Crystals that contain zinc: band gaps

Values of band gaps for 7 crystals that contain zinc are given below. They were calculated with GPAW 26.7.0 at the PBE+D3(BJ) level. The geometries used here come from a prior PBE relaxation. The mean atomic mass is not a calculated result. It follows from the formula.

\begin{tabular}{lrrr}
\hline
crystal & structure & band gap (eV) & mean atomic mass (u) \\
\hline
Mg6ZnCdO8 & C2/m & 2.6 & 28 \\
MgZnGe2O6 & C2/c & 2.4 & 33 \\
MgZn3O4 & Cm & 1.3 & 36 \\
Zn2CdHgS4 & P3m1 & 0.7 & 72 \\
ZnCdSeS & Cm & 1.0 & 72 \\
MgZn2CdSe4 & P-42m & 1.2 & 73 \\
Zn2CdHgSe4 & P-42m & 0.3 & 95 \\
\hline
\end{tabular}

For Mg6ZnCdO8 the band gap is 2.6 eV, the largest value here. For Zn2CdHgSe4 it is 0.3 eV, the smallest value. Crystals with a larger band gap mostly have a lower mean atomic mass. The tendency does not hold for MgZn2CdSe4 and Zn2CdHgS4. Here MgZn2CdSe4 has the larger band gap, 1.2 eV against 0.7 eV, but a higher mean atomic mass, 73 u against 72 u. Mean band gap: 2.1 eV for the 3 crystals that contain oxygen, 0.8 eV for the rest.

Calculated with PBE+D3(BJ), band gaps tend to come out smaller than measured.